**Mean nearest-neighbour distances of crystals of space group Pm that contain silicon**

Calculated values (PBE, VASP 6.6.1) of the mean nearest-neighbour distances are listed for 12 crystals of space group Pm that contain silicon. No calculation is needed for the mean atomic mass, which follows from the formula.

| crystal | mean atomic mass (u) | mean nearest-neighbour distance (Å) |
|---|---|---|
| Mo4SiGe7 | 77 | 2.5968 |
| VSiC2 | 26 | 1.9059 |
| Co2PdPtSi4 | 66 | 2.3345 |
| Si3SnPbC3 | 56 | 2.0218 |
| Ti3VSi4 | 38 | 2.4678 |
| Zr4PdPt3Si4 | 97 | 2.5878 |
| ZrTiV2Co4Si4 | 49 | 2.3704 |
| Hf2NbNiSi4 | 78 | 2.4727 |
| Si4GeSn3 | 68 | 2.4760 |
| Si8Ge6Sn3Pb3 | 82 | 2.5218 |
| Si4GeSnC2 | 41 | 2.0587 |
| ZrSi4GeN8 | 28 | 1.7717 |

Mean nearest-neighbour distance: maximum 2.5968 Å (Mo4SiGe7), minimum 1.7717 Å (ZrSi4GeN8). Mean atomic mass and mean nearest-neighbour distance mostly rise together: a higher mean atomic mass usually means a larger mean nearest-neighbour distance. Si3SnPbC3 and Ti3VSi4 go against this. Si3SnPbC3 has the higher mean atomic mass (56 u against 38 u), yet its mean nearest-neighbour distance is smaller: 2.0218 Å against 2.4678 Å.